The table below lists 10 crystals that contain chlorine with their mean nearest-neighbour distance, formation energy, minimum direct gap and density, all calculated with PW91 in SIESTA.

```
crystal,mean nearest-neighbour distance (Å),formation energy (eV/atom),minimum direct gap (eV),density (g/cm³)
Na3BrCl2 (P-6m2),2.887,-1.979,4.0,2.48
K4AgCl5 (Immm),3.004,-1.932,3.0,2.50
Na5I2Cl3 (C2/m),2.915,-1.747,3.6,2.81
Li4AgCl5 (Immm),2.571,-1.794,3.7,2.84
CsGeCl3 (cubic perovskite),2.892,-1.573,1.0,3.40
Cs2Sn2Br3Cl3 (P-4m2),3.113,-1.539,0.9,3.62
Cs2Ge2Br3Cl3 (P-4m2),2.963,-1.426,0.9,3.75
CsPbCl3 (cubic perovskite),3.099,-1.737,2.2,3.95
Cs2Pb2Br3Cl3 (P-4m2),3.166,-1.612,2.0,4.15
CsAgCl2 (P-3m1),3.011,-1.326,2.8,4.26
```

Among these crystals, CsAgCl2 has the highest density, at 4.26 g/cm³, and Na3BrCl2 the lowest density, at 2.48 g/cm³. Crystals with a higher density mostly have a higher formation energy as well, although this is a tendency rather than a strict rule. Not every pair follows this. Although CsPbCl3 has a higher density than CsGeCl3 (3.95 g/cm³ against 3.40 g/cm³), its formation energy is lower (-1.737 eV/atom against -1.573 eV/atom).

As a rule, PW91 overestimates volumes a little, so the resulting densities are a little too low.